## Calculated volume per atom, band gap and Debye temperature for crystals of three elements

This table covers 15 crystals of three elements. Listed are volume per atom, band gap and Debye temperature, calculated at the HSE06 level with VASP 6.6.1.

| crystal | structure | volume per atom (Å³) | band gap (eV) | elastic Debye temperature (K) |
|---|---|---|---|---|
| ScInS2 | R-3m | 22.771 | 0.8 | 310.8 |
| CsZnSb | P-6m2 | 36.962 | 1.1 | 187.3 |
| Cd2TeS | I-42d | 30.039 | 1.6 | 189.4 |
| NbCoSi | half-Heusler | 14.328 | 1.6 | 576.7 |
| Cd2SeS | I-42d | 27.209 | 1.8 | 205.6 |
| MgSiP2 | I-42d | 20.723 | 2.0 | 494.1 |
| Mg4Te3S | Cm | 30.532 | 2.7 | 218.1 |
| Mg2TeS | Cm | 27.642 | 2.8 | 249.2 |
| MgCdS2 | P-4m2 | 24.030 | 3.2 | 277.6 |
| KTaO3 | Cmmm | 13.396 | 3.6 | 450.6 |
| Cs2PtCl6 | Fm-3m | 32.031 | 3.6 | 122.8 |
| CuScO2 | R-3m | 12.873 | 3.7 | 469.3 |
| Mg4Se3S | P-43m | 25.304 | 3.7 | 281.7 |
| CaSiO3 | cubic perovskite | 9.099 | 5.8 | 999.1 |
| KTaO3 | R-3 | 15.379 | 6.1 | 334.5 |

At the top of the Debye temperature range is CaSiO3 with 999.1 K. At the bottom is Cs2PtCl6 with 122.8 K. Crystals with a larger volume per atom mostly have a lower Debye temperature. NbCoSi and CuScO2 run against this tendency. NbCoSi has the larger volume per atom, 14.328 Å³ against 12.873 Å³, yet its Debye temperature is higher: 576.7 K against 469.3 K. The 3 entries that contain silicon have an average Debye temperature of 690.0 K, compared with 274.7 K for all other entries.